Each row of the table is one of 9 crystals that contain carbon. The columns give the volume per atom, density and maximum zone-centre phonon frequency without LO shift. All entries were obtained with LDA in GPAW 26.7.0.

\begin{tabular}{lrrrr}
\hline
crystal & structure & volume per atom (Å³) & density (g/cm³) & max. phonon at Γ, no LO shift (cm⁻¹) \\
\hline
Ta4Ge3C & P-43m & 20.262 & 9.770 & 578.9 \\
Y3PbC & Pm-3m & 22.189 & 7.273 & 422.2 \\
Y3TlC & Pm-3m & 22.212 & 7.223 & 312.7 \\
CrC & rock salt & 7.989 & 6.652 & 491.0 \\
Y3C2Br & P-3m1 & 18.337 & 5.594 & 547.4 \\
SiC & Pmma & 10.397 & 3.202 & 1019.0 \\
SiC & R-3m & 10.754 & 3.096 & 926.7 \\
Si3C & P3m1 & 14.267 & 2.801 & 716.5 \\
CaC2 & P-1 & 14.850 & 2.389 & 1895.9 \\
\hline
\end{tabular}

The density ranges from 2.389 g/cm³ for CaC2 to 9.770 g/cm³ for Ta4Ge3C. The density and the maximum zone-centre phonon frequency without LO shift tend to move in opposite directions. This holds for most entries. Ta4Ge3C and Y3TlC go against this tendency. Ta4Ge3C has the higher density, 9.770 g/cm³ against 7.223 g/cm³. Yet its maximum zone-centre phonon frequency without LO shift is higher, 578.9 cm⁻¹ against 312.7 cm⁻¹. The 3 crystals that contain silicon have a mean density of 3.033 g/cm³. The others have a mean of 6.484 g/cm³. Volumes from LDA tend to be slightly smaller than measured ones. The densities come out slightly too high as a result.